## Distance to the site's neighbours, density of states near the Fermi level and change in volume per atom of point defects in crystals that contain gold

Below are distance to the site's neighbours, density of states near the Fermi level and change in volume per atom of 10 point defects in crystals that contain gold. All values were calculated with PBEsol using the unnamed plane-wave code.

```
crystal     crystal structure                      defect  mean distance to neighbours (Å)  DOS within 0.4 eV of the Fermi level (states/eV per atom)  change in volume (%)
ThAu                     Cmcm  Ba-doped, cell of 24 atoms                            3.262                                                        1.0                  1.67
Nb3Au2                 I4/mmm  Mo-doped, cell of 25 atoms                            2.992                                                        0.6                 -0.62
ThAl2Au2               P4/nmm                      10% La                            3.372                                                        0.5                  0.30
V2AuPdS4                P-3m1  In-doped, cell of 32 atoms                            2.496                                                        0.4                  5.75
NbAu2                  P6/mmm   V-doped, cell of 27 atoms                            2.943                                                        0.4                 -0.58
AuSnSb                  P2_13   S-doped, cell of 24 atoms                            2.647                                                        0.4                 -1.30
AuSn                NiAs type                    12.5% Si                            2.625                                                        0.4                 -2.94
In2Au            antifluorite  Hg-doped, cell of 24 atoms                            2.877                                                        0.3                  0.07
CaAl8Au4Si               P4mm  Pt-doped, cell of 28 atoms                            2.484                                                        0.3                 -0.50
AgAu3              Cu3Au type  Li-doped, cell of 32 atoms                            2.844                                                        0.3                 -0.66
```

Crystals with a higher density of states near the Fermi level mostly have a larger distance to the site's neighbours as well. Compare In-doped V2AuPdS4 with Hg-doped In2Au: density of states near the Fermi level 0.4 states/eV per atom and 0.3 states/eV per atom, distance to the site's neighbours 2.496 Å and 2.877 Å. Here the higher density of states near the Fermi level comes with the smaller distance to the site's neighbours. ThAl2Au2 with 10% La has the largest distance to the site's neighbours in the table, 3.372 Å, and Pt-doped CaAl8Au4Si the smallest, 2.484 Å.